## Computed minimum direct gaps for a set of crystals of space group Pmm2 that contain sulfur

The table lists the minimum direct gaps of 11 crystals of space group Pmm2 that contain sulfur, calculated with HSE06@PBE in GPAW. Prior to the calculations, each structure was relaxed using PBEsol. The mean atomic mass follows directly from each formula and is not a calculated quantity.

```
crystal     minimum direct gap (eV)  mean atomic mass (u)
BeCd2HgS4                     1.910                 70.33
MgZr2PbS6                     2.853                 60.63
Zr2CdPbS6                     1.818                 69.44
Mg3ZnSeS3                     3.653                 39.18
Zr3HfS8                       1.989                 59.05
BeCdSeS                       2.523                 58.11
SrZr2PbS6                     1.859                 66.96
ZnCdSeS                       1.935                 72.21
CaZr2PbS6                     1.974                 62.21
Mg6Te2SeS3                    2.897                 48.02
RbYSO                         2.435                 55.61
```

A higher mean atomic mass generally goes with a smaller minimum direct gap. Compare MgZr2PbS6 and RbYSO. The mean atomic mass is higher for MgZr2PbS6 (60.63 u) than for RbYSO (55.61 u), while the minimum direct gap is larger for MgZr2PbS6 (2.853 eV) than for RbYSO (2.435 eV). Replacing one element by the next member of its group lowers the minimum direct gap at each step: MgZr2PbS6 2.853 eV, CaZr2PbS6 1.974 eV, SrZr2PbS6 1.859 eV. No crystal in the table exceeds the minimum direct gap of Mg3ZnSeS3, which is 3.653 eV. None falls below that of Zr2CdPbS6, which is 1.818 eV. The 3 crystals that contain magnesium have a mean minimum direct gap of 3.134 eV, against 2.055 eV for the others.